### Computed minimum direct gaps across crystals that contain sulfur

Listed are 6 crystals that contain sulfur together with their minimum direct gaps. The numbers come from calculations with RPBE+D3(BJ), run in PySCF. The crystal structures were relaxed beforehand with PBE+D3(BJ), a different method from the one used for the values here. No calculation is behind the mean atomic mass. It is fixed by the composition given in the formula.

| crystal | structure | mean atomic mass (u) | minimum direct gap (eV) |
|---|---|---|---|
| InS | P6_3/mmc | 73.44 | 0.861 |
| SnS2 | CdI2 type | 60.94 | 1.660 |
| Sb3AsTe5S | R3m | 111.03 | 0.346 |
| Sn3Se4S2 | R3 | 81.79 | 0.926 |
| Sb2S3 | C2/m | 67.94 | 0.863 |
| Ga4SeS3 | P3m1 | 56.76 | 1.433 |

Looking down the table, you will see that a smaller minimum direct gap mostly comes with a higher mean atomic mass, although not in every case. The trend does not hold for SnS2 compared with Ga4SeS3. Although SnS2 has the higher mean atomic mass, 60.94 u against 56.76 u, its minimum direct gap of 1.660 eV is larger than the 1.433 eV of Ga4SeS3. The minimum direct gap spans a range from 0.346 eV for Sb3AsTe5S up to 1.660 eV for SnS2, which mark the smallest and largest values in the set.